### Calculated net spin moment per atom and density of states near the Fermi level of crystals of three elements

Below are the net spin moment per atom and density of states near the Fermi level of 9 crystals of three elements. The values are results of PBEsol calculations carried out with VASP. The calculations used crystal structures relaxed with PBE. Values of the mean atomic mass follow from the composition and were not obtained from the calculations.

```
crystal   structure  net moment per atom (μB)  mean atomic mass (u)  DOS within 0.2 eV of the Fermi level (states/eV per atom)
Mn2PbSb       P-6m2                       1.6                109.71                                                      0.549
Mn2SbAs       P-6m2                       1.5                 76.64                                                      0.592
MnNi2Ge     Heusler                       1.0                 61.24                                                      0.673
Co2CuRu          Cm                       0.9                 70.62                                                      1.255
MnNi2Ge2       Cmcm                       0.7                 63.52                                                      0.439
CoBC          P-6m2                       0.5                 27.25                                                      1.055
FeCoB2        I-4m2                       0.4                 34.10                                                      0.542
LaCoO3         Imma                       0.3                 49.17                                                      0.773
CrAl8W         C2/m                       0.1                 45.17                                                      0.433
```

Mn2PbSb has the largest net spin moment per atom (1.6 μB) and CrAl8W the smallest (0.1 μB). A higher mean atomic mass usually goes together with a larger net spin moment per atom in this table. One exception is LaCoO3. Its mean atomic mass is higher than that of CoBC (49.17 u against 27.25 u), but its net spin moment per atom, 0.3 μB, is smaller than that of CoBC, 0.5 μB. The 4 crystals that contain manganese have a mean net spin moment per atom of 1.2 μB. For the others, the mean is 0.4 μB.